## Computed effective electron mass and minimum direct gap for crystals of space group R32

The effective electron mass and minimum direct gap shown here for 9 crystals of space group R32 come from PBEsol calculations run in VASP.

```
crystal    electron mass (mₑ)  minimum direct gap (eV)
La3AlO6                 0.556                    3.588
Y2ZrPbO6                0.942                    1.932
LiP2HO6                 0.395                    3.377
SnPbBi2O6               1.367                    0.782
Sc2SnPbO6               1.627                    1.275
Sc2ZrPbO6               0.755                    2.334
La2ZrPbO6               1.748                    1.770
BaSc2HfO6               0.497                    2.807
KBe2BH2O3               0.736                    4.900
```

At 1.748 mₑ, the effective electron mass of La2ZrPbO6 is the largest effective electron mass here. The smallest effective electron mass is that of LiP2HO6, at 0.395 mₑ. Crystals with a larger effective electron mass tend to have a smaller minimum direct gap.

Not every pair fits. The effective electron mass of La2ZrPbO6 is larger than that of SnPbBi2O6 (1.748 mₑ against 1.367 mₑ), and still the minimum direct gap of La2ZrPbO6 is larger (1.770 eV against 0.782 eV). KBe2BH2O3 breaks the pattern too when set against LiP2HO6. Its effective electron mass is larger (0.736 mₑ compared with 0.395 mₑ), but the minimum direct gap of KBe2BH2O3 (4.900 eV) is larger than that of LiP2HO6 (3.377 eV). The series Sc2ZrPbO6 0.755 mₑ, Y2ZrPbO6 0.942 mₑ, La2ZrPbO6 1.748 mₑ swaps one element for the next one down its group, and each time the effective electron mass goes up.